**Table of distance to the site's neighbours, density of states near the Fermi level, substitution energy and change in volume per atom for sulfur-doped crystals**

This table holds calculated values for 14 sulfur-doped crystals. It gives their distance to the site's neighbours, density of states near the Fermi level, substitution energy and change in volume per atom. PBEsol in VASP was used.

```
crystal    crystal structure                     defect  mean distance to neighbours (Å)  DOS within 0.4 eV of the Fermi level (states/eV per atom)  substitution energy (eV)  change in volume (%)
MoB2                  P6/mmm  S-doped, cell of 24 atoms                           2.0110                                                      0.344                      3.53                 10.73
Ti8CN3                 P-4m2  S-doped, cell of 24 atoms                           2.2380                                                      0.540                      2.39                  4.44
Ti3CrN4               P4/mmm  S-doped, cell of 32 atoms                           2.2974                                                      0.446                      2.96                  3.92
ZrN                rock salt  S-doped, cell of 32 atoms                           2.4655                                                      0.320                      2.38                  2.99
MgNi3C                 Pm-3m  S-doped, cell of 40 atoms                           2.0948                                                      0.591                     -0.63                  2.88
NbMo3CN3                P3m1  S-doped, cell of 32 atoms                           2.3273                                                      0.397                      1.74                  2.85
Zr3CN                    R3c  S-doped, cell of 30 atoms                           2.4605                                                      0.590                      0.81                  2.72
TaNb3N4                P-6m2  S-doped, cell of 32 atoms                           2.3260                                                      0.111                      2.29                  2.64
KB6                    Pm-3m  S-doped, cell of 28 atoms                           1.9474                                                      0.116                     -1.35                  2.63
Hf4CN3                 Pm-3m  S-doped, cell of 32 atoms                           2.4226                                                      0.296                      1.26                  2.53
TiMo3C2N2              P-3m1  S-doped, cell of 32 atoms                           2.2843                                                      0.353                     -0.10                  2.22
WP                    I4_1md  S-doped, cell of 36 atoms                           2.4534                                                      0.511                      0.86                 -0.03
Rh3Pb2Se2               R-3m  S-doped, cell of 28 atoms                           2.2834                                                      0.483                     -0.32                 -0.61
GaIn2Te3               P-3m1  S-doped, cell of 24 atoms                           2.9097                                                      0.410                     -0.09                 -2.31
```

Crystals with a larger change in volume per atom mostly have a higher substitution energy. S-doped MgNi3C is an exception. Its change in volume per atom is larger than that of S-doped Hf4CN3 (2.88 % against 2.53 %). But its substitution energy is lower: -0.63 eV against 1.26 eV.

The trend likewise fails for S-doped KB6 and S-doped GaIn2Te3. With 2.63 %, S-doped KB6 has a larger change in volume per atom than S-doped GaIn2Te3 at -2.31 %. But S-doped KB6 has a lower substitution energy: -1.35 eV against -0.09 eV. The largest value of the change in volume per atom is 10.73 %, for S-doped MoB2. The smallest is -2.31 %, for S-doped GaIn2Te3. S-doped MgNi3C and S-doped NbMo3CN3 have nearly the same change in volume per atom, 2.88 % and 2.85 %. Their substitution energy differs clearly: -0.63 eV against 1.74 eV. All defects are neutral. Atoms are exchanged with the pure elements.